Effective electron mass and volume per atom for crystals that contain fluorine

Below are 6 crystals that contain fluorine with their effective electron mass and volume per atom. Each value was computed in the unnamed plane-wave code at the HSE06 level.

\begin{tabular}{lrr}
\hline
crystal & electron mass (mₑ) & volume per atom (Å³) \\
\hline
RePbF6 (R-3m) & 1.052 & 14.230 \\
BaReF6 (R-3m) & 3.785 & 15.247 \\
MgHfF6 (R-3) & 0.615 & 15.861 \\
CaSiF6 (Fm-3m) & 0.626 & 15.352 \\
MnCoF6 (R-3) & 2.157 & 12.664 \\
MnNiF6 (R-3) & 2.258 & 12.186 \\
\hline
\end{tabular}

A larger volume per atom usually goes with a smaller effective electron mass in this table. The trend fails for BaReF6 against MnCoF6. Volume per atom: 15.247 Å³ and 12.664 Å³. Effective electron mass: 3.785 mₑ and 2.157 mₑ. The effective electron mass of BaReF6 is larger despite the larger volume per atom.